Crystals that contain gold: formation energy and mean nearest-neighbour distance

Here are the calculated formation energy and mean nearest-neighbour distance of 9 crystals that contain gold. Method: r2SCAN, run in VASP 6.6.1.

| crystal | formation energy (eV/atom) | mean nearest-neighbour distance (Å) |
|---|---|---|
| Cs4Au4I3Br9 (Amm2) | −1.12 | 2.8024 |
| AuRh3 (Cmmm) | 0.18 | 2.7430 |
| AgAuSn2 (P3m1) | −0.04 | 2.8198 |
| InAuO (P4_222) | −0.31 | 2.1239 |
| BaAu2Se2 (I4/mmm) | −0.76 | 2.9192 |
| ScAuSi (P-6m2) | −0.82 | 2.6115 |
| In12CuAg2Au (Pmm2) | −0.03 | 2.7884 |
| SrAuO2 (P4/mmm) | −1.62 | 2.2646 |
| Al2Au2C3 (R3m) | 0.75 | 2.0046 |

Sorted by mean nearest-neighbour distance, the crystals show no clear pattern in formation energy. Cs4Au4I3Br9 and In12CuAg2Au have nearly the same mean nearest-neighbour distance (2.8024 Å and 2.7884 Å). Their formation energy differs clearly: −1.12 eV/atom against −0.03 eV/atom.